The table lists the outward shift of the neighbours and maximum shift of a host atom of 12 point defects in crystals that contain oxygen, calculated with MACE-MPA-0 in MACE.

```
crystal    crystal structure                                                                      defect  mean outward shift of neighbours (Å)  max. shift of a host atom (Å)
SnSiO4                  Cmmm  Sn-on-Si antisite, +1% biaxial strain in the (001) plane, cell of 24 atoms                                  0.19                          0.220
TiO2                    C2/m                                  Ti vacancy (6-fold site), cell of 35 atoms                                  0.18                          0.568
Li2ZrTeO6                 R3                           Te-on-Li antisite (site 2 of 2), cell of 40 atoms                                  0.17                          0.250
ZrHfO4                 I-4m2                                                Zr vacancy, cell of 29 atoms                                  0.17                          0.234
Si3GeO8                  P-4                                  Si vacancy (site 2 of 2), cell of 23 atoms                                  0.10                          0.233
BaZrO3      cubic perovskite                                                Zr vacancy, cell of 39 atoms                                  0.07                          0.124
GeSnO4                  Cmmm                                                Sn vacancy, cell of 23 atoms                                  0.04                          0.161
MgZnO2                  P3m1                                         Mg-on-Zn antisite, cell of 36 atoms                                 -0.02                          0.034
Li6MoGeO8                 P2                           Mo-on-Li antisite (site 5 of 6), cell of 32 atoms                                 -0.03                          0.141
TiSnPb2O6               Pmm2                                   O vacancy (site 4 of 5), cell of 29 atoms                                 -0.10                          0.513
Rb2SnO2           P2_12_12_1                                   O vacancy (4-fold site), cell of 39 atoms                                 -0.26                          0.394
WO3                  P-42_1m                                                 W vacancy, cell of 31 atoms                                 -0.26                          2.031
```

Splitting the table, the 3 crystals that contain zirconium give a mean outward shift of the neighbours of 0.14 Å, the remaining ones -0.02 Å. In this set the outward shift of the neighbours does not follow the maximum shift of a host atom in any clear way.